## Table of crystals that contain tin with band gaps

The table holds 15 crystals that contain tin. It lists their band gaps. FLEUR was used to compute these with LDA (VWN). The geometry of each crystal was first relaxed with rev-vdW-DF2. The column for mean atomic mass needs no calculation. It follows directly from the formula. Measured band gaps are usually larger than those from LDA (VWN).

```
crystal    structure  band gap (eV)  mean atomic mass (u)
GeSnO2        P4/nmm          0.869                 55.83
CdSnSe2         P4mm          0.000                 97.27
CdSnCl4         C2/m          2.667                 62.15
NbSnSe2S2       P3m1          0.000                 72.28
CdSnTe2         P4mm          0.000                121.58
MgSnO2          P4mm          1.590                 43.75
MoSn2S6         C2/m          0.000                 58.41
GeSnTe4       Cmc2_1          0.000                116.96
SnTe            Cmcm          0.000                123.16
CdSnS2           R3m          0.790                 73.81
SnPb2O3       P2_1/m          0.475                 96.85
SnS             Pnma          0.734                 75.38
CdSnO2          P4mm          0.591                 65.78
Sn2SeS        P2_1/m          0.574                 87.11
WSnSe4          P2/m          0.000                103.07
```

Split the table by whether the crystals contain tellurium. The 3 that do have a mean band gap of 0.000 eV. The rest have 0.691 eV. Crystals with a higher mean atomic mass mostly have a smaller band gap. This is a tendency, not a strict rule. SnS and MoSn2S6 go against this tendency. SnS has the higher mean atomic mass, 75.38 u against 58.41 u. Yet its band gap is larger, 0.734 eV against 0.000 eV.